## Computed shear modulus and Poisson's ratio of crystals that contain cadmium

Listed here are 10 crystals that contain cadmium together with their shear modulus and Poisson's ratio. The calculations used Stillinger-Weber as implemented in LAMMPS. The mean atomic mass follows directly from each formula and is not a result of the calculations.

| crystal | structure | shear modulus (GPa) | mean atomic mass (u) | Poisson's ratio |
|---|---|---|---|---|
| ZnCd3SeS3 | P3m1 | 39.9 | 72.2 | 0.2441 |
| Cd4SeS3 | Amm2 | 38.6 | 78.1 | 0.2316 |
| Zn2Cd2TeSeS2 | Amm2 | 33.2 | 78.3 | 0.2886 |
| Cd4TeS3 | P3m1 | 33.0 | 84.2 | 0.2550 |
| ZnCd4HgSe5S | P1 | 30.3 | 95.2 | 0.2731 |
| CdHgSeS | Ima2 | 28.1 | 106.0 | 0.2922 |
| Zn2Cd3Te2Se2S | Cm | 26.7 | 91.3 | 0.2996 |
| HgCdSe2 | Pmn2_1 | 24.4 | 117.7 | 0.2986 |
| ZnCdTe2 | R3m | 20.4 | 108.2 | 0.3156 |
| Cd2Hg2Te3Se | P3m1 | 18.1 | 136.0 | 0.3212 |

Crystals with a higher shear modulus mostly have a lower mean atomic mass. ZnCd4HgSe5S and Zn2Cd3Te2Se2S go against this: ZnCd4HgSe5S has the higher shear modulus of the two (30.3 GPa against 26.7 GPa), yet its mean atomic mass is higher, 95.2 u against 91.3 u. The shear modulus is highest for ZnCd3SeS3 and lowest for Cd2Hg2Te3Se, at 39.9 GPa and 18.1 GPa respectively.